### Crystals that contain selenium: formation energy, volume per atom and density

The table lists 7 crystals that contain selenium with their formation energy, volume per atom and density. I calculated all values with PBEsol in GPAW.

```
crystal      structure  formation energy (eV/atom)  volume per atom (Å³)  density (g/cm³)
PdPtTeSe          Pmm2                      -0.222                23.730              8.9
ScBi3Se2O4        Amm2                      -1.482                17.374              8.5
Ta3WSe8           Cmmm                      -0.478                22.229              8.5
Ga2TeSe           R-3m                      -0.317                22.134              6.5
Cd4SeS3          Pm-3m                      -0.522                20.257              6.4
ZrSnSe2S2         Cmm2                      -0.776                24.615              4.9
Mg2Ge2SeC2S       Fmm2                       0.015                17.389              3.9
```

I find no clear link between the density and the volume per atom for these crystals. For reference: density = (mean atomic mass in u) / (volume per atom in Å³) × 1.6605, in g/cm³.

The highest density in the table belongs to PdPtTeSe, at 8.9 g/cm³, and the lowest to Mg2Ge2SeC2S, at 3.9 g/cm³. For the 3 entries that contain sulfur, the mean density comes to 5.1 g/cm³. For the others it is 8.1 g/cm³.